The following table presents the elastic constant C11, maximum zone-centre phonon frequency without LO shift and Young's modulus of 14 crystals that contain nitrogen, as calculated with PET-OMat-S using UPET.

```
crystal            C11 (GPa)  max. phonon at Γ, no LO shift (cm⁻¹)  Young's modulus (GPa)
Mg4N (Pm-3m)              93                                   392                   94.9
Ca6PbBiN2 (Fm-3m)        100                                   369                   98.1
Co2NCl (P3m1)            125                                   586                   78.7
Al4PN3 (R3m)             242                                   729                  199.0
YIn2N3 (P-3m1)           302                                   538                  215.7
Al4GaInN6 (P3m1)         319                                   821                  261.3
Ni2CN (P4/mmm)           323                                   291                  168.9
YScN2 (P-3m1)            343                                   590                  308.3
HfTaNbN3 (P3m1)          404                                   531                  228.1
ZrHfMo4N6 (R3)           407                                   561                  388.9
Cr3W2N5 (P-6m2)          424                                   592                  318.9
Ti2CrN3 (P-3m1)          433                                   557                  333.9
Ti2TaC2N (P-3m1)         482                                   648                  410.9
VMo3N4 (P-3m1)           588                                   600                  532.6
```

Crystals with a higher elastic constant C11 generally have a higher Young's modulus as well, although the relation is not strict. One deviation concerns Ni2CN and YIn2N3. The elastic constant C11 is higher for Ni2CN, at 323 GPa against 302 GPa, but the Young's modulus of Ni2CN, 168.9 GPa, is lower than that of YIn2N3, 215.7 GPa. Among the crystals in the table, VMo3N4 has the highest elastic constant C11, at 588 GPa, and Mg4N has the lowest elastic constant C11, at 93 GPa.